The table below lists the elastic constant C13, density, minimum optical phonon frequency and volume per atom of 15 crystals that contain indium, as calculated with GFN1-xTB in tblite.

\begin{tabular}{lrrrrr}
\hline
crystal & structure & C13 (GPa) & density (g/cm³) & min. optical phonon at Γ (cm⁻¹) & volume per atom (Å³) \\
\hline
ScIn6BN8 & P-42m & 79.07 & 6.4 & 70 & 13.971 \\
YGa6InN8 & P-42m & 77.24 & 5.9 & 60 & 12.964 \\
AlGa2In2P5 & I-4m2 & 58.01 & 3.9 & 50 & 23.539 \\
GaInP2 & P-4m2 & 57.05 & 4.3 & 69 & 24.064 \\
Al5In2P7 & I-4m2 & 56.04 & 3.0 & 46 & 22.849 \\
InBi3Te3 & R3m & 54.90 & 8.8 & 41 & 30.350 \\
In5SbP4 & I-4 & 54.22 & 4.9 & 42 & 27.774 \\
In4SbAsP2 & I-42m & 51.51 & 5.2 & 14 & 28.583 \\
InP & wurtzite & 43.18 & 4.5 & 46 & 26.709 \\
In7As6P & R3 & 42.32 & 5.5 & 34 & 27.866 \\
AlGa2In2P5 & R3m & 42.32 & 3.9 & 37 & 23.504 \\
Ga2InP3 & P3m1 & 42.01 & 4.1 & 51 & 23.451 \\
Al4InP5 & R3m & 40.38 & 2.8 & 43 & 22.475 \\
Ga5InAs6 & R3 & 31.07 & 5.2 & 40 & 24.154 \\
InB3P4 & R3m & 7.46 & 3.6 & 33 & 15.427 \\
\hline
\end{tabular}

In general, the minimum optical phonon frequency is higher where the elastic constant C13 is higher. This does not hold for InBi3Te3 compared with Ga2InP3. With a higher elastic constant C13, 54.90 GPa versus 42.01 GPa, InBi3Te3 nonetheless has a lower minimum optical phonon frequency, 41 cm⁻¹ versus 51 cm⁻¹. A further exception is found for In4SbAsP2 and Al4InP5: In4SbAsP2 has the higher elastic constant C13 (51.51 GPa against 40.38 GPa), yet its minimum optical phonon frequency is lower than that of Al4InP5 (14 cm⁻¹ against 43 cm⁻¹). The elastic constants C13 range from 7.46 GPa for InB3P4 to 79.07 GPa for ScIn6BN8. The mean elastic constant C13 is 44.95 GPa among the 11 crystals that contain phosphorus and 60.57 GPa among those that do not. GaInP2 and Al5In2P7 have nearly the same elastic constant C13 (57.05 GPa and 56.04 GPa) but clearly different minimum optical phonon frequencies (69 cm⁻¹ and 46 cm⁻¹).